The table lists the maximum gap near the Fermi level, maximum shift of a host atom and defect formation energy of 8 point defects in crystals that contain phosphorus, which we calculate with PBE in VASP 6.6.1.

| crystal | crystal structure | defect | max. gap near the Fermi level (eV) | max. shift of a host atom (Å) | defect formation energy (eV) |
|---|---|---|---|---|---|
| Al5GaP6 | Cm | Ga-on-Al antisite (site 1 of 5), cell of 36 atoms | 1.8 | 0.0 | 0.439 |
| Al2In3As3P2 | R3m | In-on-Al antisite (next to 3 As and 1 P), cell of 30 atoms | 0.3 | 0.1 | 0.525 |
| BP | wurtzite | P-on-B antisite, cell of 36 atoms | 0.8 | 0.2 | 2.952 |
| Al3Ga3AsP5 | Cm | Al vacancy (next to 1 As and 3 P), cell of 23 atoms | 1.2 | 0.3 | 4.412 |
| Al2Ga3AsP4 | Imm2 | Ga vacancy (next to 2 As and 2 P), cell of 29 atoms | 1.1 | 0.3 | 3.844 |
| AlInP2 | R3m | P vacancy (next to 1 Al and 3 In), cell of 27 atoms | 1.4 | 0.4 | 2.449 |
| Al4PN3 | Pm | Al vacancy (site 4 of 4), +1.5% biaxial strain in the (001) plane, cell of 31 atoms | 0.5 | 0.5 | 6.159 |
| B3SbP2 | P3m1 | P vacancy (site 1 of 2), cell of 23 atoms | 0.4 | 0.9 | 3.924 |

Sorting by defect formation energy, we find that the maximum shift of a host atom mostly rises along with it. A comparison of the Al vacancy in Al3Ga3AsP5 and the P vacancy in AlInP2 runs against this tendency. The Al vacancy in Al3Ga3AsP5 has the higher defect formation energy of the two (4.412 eV against 2.449 eV), while its maximum shift of a host atom (0.3 Å) is smaller than that of the P vacancy in AlInP2 (0.4 Å). The P vacancy in B3SbP2 has the largest maximum shift of a host atom in the table (0.9 Å), and the Ga-on-Al antisite in Al5GaP6 has the smallest maximum shift of a host atom (0.0 Å).